### Maximum gap near the Fermi level, defect formation energy and maximum shift of a host atom across a set of point defects in crystals that contain sulfur

We calculated the maximum gap near the Fermi level, defect formation energy and maximum shift of a host atom of 6 point defects in crystals that contain sulfur with PBE+D3(BJ), using GPAW. The results are shown in the table below.

\begin{tabular}{lrrrrr}
\hline
crystal & crystal structure & defect & max. gap near the Fermi level (eV) & defect formation energy (eV) & max. shift of a host atom (Å) \\
\hline
W4TeS7 & P3m1 & S vacancy (site 7 of 7), cell of 35 atoms & 0.5 & 3.6 & 0.039 \\
Hf2SeS3 & P3m1 & Se interstitial, cell of 25 atoms & 0.6 & 2.0 & 1.192 \\
SnS2 & CdI2 type & Li interstitial, cell of 28 atoms & 1.2 & -1.7 & 0.257 \\
HfSeS & P3m1 & S vacancy, cell of 26 atoms & 0.9 & 4.1 & 0.316 \\
W4Te3S5 & Pm & S-on-W antisite (site 2 of 4), cell of 24 atoms & 0.2 & 4.8 & 0.095 \\
Al2SeS & P-6m2 & Se interstitial, cell of 33 atoms & 1.1 & -0.2 & 0.873 \\
\hline
\end{tabular}

Among these crystals, the maximum gap near the Fermi level is largest for the Li interstitial in SnS2, where it reaches 1.2 eV. It is smallest for the S-on-W antisite in W4Te3S5, at 0.2 eV. There is a tendency in the table: where the maximum gap near the Fermi level is larger, the defect formation energy is usually lower. It is a tendency, not a strict law, so some crystals may not follow it. One exception is given by the S vacancy in HfSeS and the S vacancy in W4TeS7, with values of maximum gap near the Fermi level of 0.9 eV and 0.5 eV and values of defect formation energy of 4.1 eV and 3.6 eV. Here the crystal with the larger maximum gap near the Fermi level, the S vacancy in HfSeS, has the higher defect formation energy.